### Work function and density of states near the Fermi level of films that contain aluminium

All values of work function and density of states near the Fermi level in this table come from PBE calculations performed with SIESTA on 9 films that contain aluminium. Prior to computing the properties, each structure was relaxed with PBEsol.

| crystal | crystal structure | film | work function (eV) | DOS within 0.2 eV of the Fermi level (states/eV per atom) |
|---|---|---|---|---|
| Zr4AlPb(11-20) | P-6m2 | 7.5 Å | 3.8 | 1.078 |
| Al4Co3(001) | C2/m | 4.5 Å | 3.9 | 1.040 |
| TiAl(010) | C2/m | 7.3 Å | 3.1 | 0.918 |
| Al4CuRu(11-20) | R-3m | 4.1 Å | 4.1 | 0.731 |
| TiAlCoNi(110) | P4mm | 6.2 Å | 4.1 | 0.698 |
| Ta2AlGa(110) | Pmmm | 7.0 Å | 4.4 | 0.558 |
| ZnAlIr4B4(110) | C2/m | 11.3 Å | 4.4 | 0.467 |
| Al5Ga(100) | C2/m | 18.1 Å | 4.0 | 0.436 |
| GaAl3As4(11-20) | P-3m1 | 7.5 Å | 5.2 | 0.268 |

With 5.2 eV, GaAl3As4(11-20) shows the largest work function in the table, while the smallest work function, 3.1 eV, belongs to TiAl(010). Moving to entries with a higher density of states near the Fermi level, one usually finds that the work function is smaller.

Compared with Al5Ga(100), Ta2AlGa(110) has a higher density of states near the Fermi level (0.558 states/eV per atom vs. 0.436 states/eV per atom) and still a larger work function (4.4 eV vs. 4.0 eV), contrary to the trend. On average, crystals that contain gallium (3 of them) show a work function of 4.5 eV, and the others one of 3.9 eV.